# Results for crystals of space group I-42d: lattice parameter a, density, formation energy and elastic constant C11

This table contains calculated values of lattice parameter a, density, formation energy and elastic constant C11 for 9 crystals of space group I-42d. The calculations used HSE06 and were carried out in VASP 6.6.1.

<table>
<tr><th>crystal</th><th>a (Å)</th><th>density (g/cm³)</th><th>formation energy (eV/atom)</th><th>C11 (GPa)</th></tr>
<tr><td>CdSiSb2</td><td>6.336</td><td>5.28</td><td>0.0050</td><td>78.9</td></tr>
<tr><td>MgPbP2</td><td>5.952</td><td>4.65</td><td>-0.1635</td><td>77.5</td></tr>
<tr><td>CdSiAs2</td><td>5.912</td><td>5.04</td><td>-0.2106</td><td>107.0</td></tr>
<tr><td>CdSiP2</td><td>5.691</td><td>3.96</td><td>-0.2663</td><td>129.2</td></tr>
<tr><td>Ga2SiS</td><td>5.547</td><td>3.83</td><td>-0.3157</td><td>106.5</td></tr>
<tr><td>MgSnAs2</td><td>6.086</td><td>4.41</td><td>-0.4069</td><td>76.5</td></tr>
<tr><td>MgSiAs2</td><td>5.910</td><td>3.60</td><td>-0.4132</td><td>107.6</td></tr>
<tr><td>AlAgTe2</td><td>6.380</td><td>5.26</td><td>-0.4990</td><td>61.6</td></tr>
<tr><td>Cd2TeS</td><td>6.227</td><td>5.31</td><td>-0.6446</td><td>61.4</td></tr>
</table>

A higher elastic constant C11 is mostly accompanied by a smaller lattice parameter a. Compare CdSiSb2 (elastic constant C11 78.9 GPa, lattice parameter a 6.336 Å) with MgSnAs2 (elastic constant C11 76.5 GPa, lattice parameter a 6.086 Å). Here the crystal with the higher elastic constant C11 has the larger lattice parameter a. The comparison of MgSiAs2 with Ga2SiS gives a further deviation. Although the elastic constant C11 of MgSiAs2 is higher (107.6 GPa against 106.5 GPa), the lattice parameter a of MgSiAs2 is larger (5.910 Å against 5.547 Å). The largest value of elastic constant C11 is found for CdSiP2, the smallest for Cd2TeS. The two values are 129.2 GPa and 61.4 GPa. The elastic constant C11 falls step by step along CdSiP2 129.2 GPa, CdSiAs2 107.0 GPa, CdSiSb2 78.9 GPa, where only one element changes, each time to the element below it in the same group. For the subset of 5 crystals that contain silicon, the average elastic constant C11 is 105.8 GPa. The complementary subset averages 69.2 GPa.